## Table of band gaps for crystals of three elements

The table below lists the band gaps of 6 crystals of three elements, as I calculated them with GLLB-SC in GPAW. I had relaxed the crystal structures with PBEsol before these calculations. Unlike the other columns, the mean atomic mass comes from the formula, not from the calculations.

\begin{tabular}{lrr}
\hline
crystal & mean atomic mass (u) & band gap (eV) \\
\hline
ZnPbS2 (Pmmn) & 84.2 & 1.0 \\
LiMgBi (half-Heusler) & 80.1 & 1.5 \\
Ga3NO3 (P6\_3/m) & 38.7 & 1.5 \\
Mg3AsP (Cmme) & 35.8 & 1.6 \\
Sc2Si2O7 (C2/m) & 23.5 & 8.0 \\
AlB3P4 (P-4m2) & 22.9 & 0.9 \\
\hline
\end{tabular}

I see no clear relation between the mean atomic mass and the band gap in this table.